UPET 0.3.1 calculations at the PET-MAD-S 1.6 level provide the maximum shift of a host atom and defect formation energy listed here for 14 point defects in crystals that contain thorium.

```
crystal   crystal structure                                                                     defect  max. shift of a host atom (Å)  defect formation energy (eV)
ThSb2                  Cmme  B interstitial, +1.5% biaxial strain in the (110) plane, cell of 25 atoms                            0.1                         1.533
ThLuAl6               P-6m2                                          He interstitial, cell of 25 atoms                            0.4                         2.721
ThGaIr                P-62m                                               Th vacancy, cell of 26 atoms                            0.2                         4.391
ThAgPO               P4/nmm                                               Th vacancy, cell of 31 atoms                            0.2                         7.463
ThCu2                P6/mmm                                          Ar interstitial, cell of 37 atoms                            1.9                         4.611
ThAl8Pd4             I4/mmm                                        Th-on-Pd antisite, cell of 26 atoms                            1.0                         4.239
Th2Ga                I4/mcm                                               Th vacancy, cell of 23 atoms                            0.1                         2.537
ThB6                  Pm-3m                                                B vacancy, cell of 27 atoms                            0.3                         2.029
ThAlRh                P-62m                                           B interstitial, cell of 28 atoms                            0.5                         1.375
ThSi               P6_3/mmc                                               Th vacancy, cell of 31 atoms                            0.0                         4.851
ThGaSi                I-4m2                                        Si-on-Ga antisite, cell of 30 atoms                            0.1                         0.163
ThGa                   Pnma                                           N interstitial, cell of 33 atoms                            0.2                        -2.441
ThPt2Si2               Immm  N interstitial, −1.2% biaxial strain in the (100) plane, cell of 26 atoms                            0.4                         0.747
ThSiS                I4/mmm                                               Th vacancy, cell of 29 atoms                            0.1                         4.697
```

The highest defect formation energy in the table belongs to the Th vacancy in ThAgPO (7.463 eV), the lowest to the N interstitial in ThGa (-2.441 eV). Across the table, knowing the maximum shift of a host atom of a crystal says little about its defect formation energy. Of the crystals in the table, 4 contain gallium. Their mean defect formation energy is 1.163 eV, while the remaining ones average 3.427 eV.